The table below lists 12 crystals of three elements with their net spin moment per atom, mean nearest-neighbour distance and density. All values were calculated with PBEsol in VASP 6.6.1.

```
crystal,net moment per atom (μB),mean nearest-neighbour distance (Å),density (g/cm³)
CoNiPt2 (I4/mmm),0.8,2.61,16.367
PrCdAu2 (Heusler),0.6,3.02,12.627
HfCo3C (Pm-3m),0.1,2.05,11.263
MnRh2Si (Heusler),1.2,2.56,9.281
Nb5CrGa2 (P-4m2),0.2,2.58,8.496
Mn3MoGe4 (R3),0.8,2.42,8.416
Fe4Co4N (I4/mmm),1.7,2.00,8.409
InFeO3 (cubic perovskite),0.5,2.02,6.946
MgNi2O4 (I4_1/a),0.3,1.89,4.962
Cs2MnF6 (Fm-3m),0.3,2.12,4.141
CrGaF5 (Immm),0.6,1.90,4.008
K3CoF6 (Fm-3m),0.4,2.20,2.901
```

The largest net spin moment per atom in the table belongs to Fe4Co4N (1.7 μB). The smallest net spin moment per atom belongs to HfCo3C (0.1 μB). Sorting by net spin moment per atom does not bring any clear order into density for this set.